Mean nearest-neighbour distance and work function across films that contain copper

Below are 14 films that contain copper. For each one, the table shows the mean nearest-neighbour distance and work function that come out of our r2SCAN calculations in VASP.

```
crystal          crystal structure    film  mean nearest-neighbour distance (Å)  work function (eV)
Mg2Cu(010)                    Fddd   6.7 Å                                 2.59                3.76
Zr2Cu(110)                  I4/mmm  11.3 Å                                 2.76                3.83
Al6CuRu2(100)                 C2/m   8.4 Å                                 2.55                3.87
Mg2Cu3Si(10-10)           P6_3/mmc   4.3 Å                                 2.52                3.94
CuAg(11-20)                   R-3m   8.3 Å                                 2.59                4.22
AlCu(11-20)                WC type   6.9 Å                                 2.48                4.22
Cu3AuSn4(10-10)              P-3m1   7.2 Å                                 2.58                4.31
Cu6Ag(001)                    C2/m   5.7 Å                                 2.49                4.37
Ti2AlCu(110)                  Pmmm   4.6 Å                                 2.58                4.60
NiCu6(100)                    C2/m   4.1 Å                                 2.44                4.70
Cu3Ge(100)                    Pmmn   8.3 Å                                 2.55                4.76
Cu2As(100)                  P4/nmm   5.6 Å                                 2.36                4.96
CuAsS(010)                    Pnma   7.5 Å                                 2.24                5.18
Cu2AsCl(11-20)                P3m1   8.3 Å                                 2.25                5.46
```

If we compare any two crystals, the one with the larger mean nearest-neighbour distance most often has the smaller work function. Compare Ti2AlCu(110) with Mg2Cu3Si(10-10). With 2.58 Å against 2.52 Å, Ti2AlCu(110) has the larger mean nearest-neighbour distance, yet its work function of 4.60 eV comes out larger than the 3.94 eV we find for Mg2Cu3Si(10-10). Another pair that doesn't fit is Cu3Ge(100) and AlCu(11-20). If you put their numbers side by side, the mean nearest-neighbour distance is 2.55 Å for Cu3Ge(100) and 2.48 Å for AlCu(11-20), so Cu3Ge(100) has the larger mean nearest-neighbour distance. The work function, though, is 4.76 eV for Cu3Ge(100) and 4.22 eV for AlCu(11-20), which makes it larger for Cu3Ge(100). With 2.59 Å for Mg2Cu(010) and 2.58 Å for Ti2AlCu(110), the mean nearest-neighbour distance barely differs, yet we get 3.76 eV and 4.60 eV for the work function.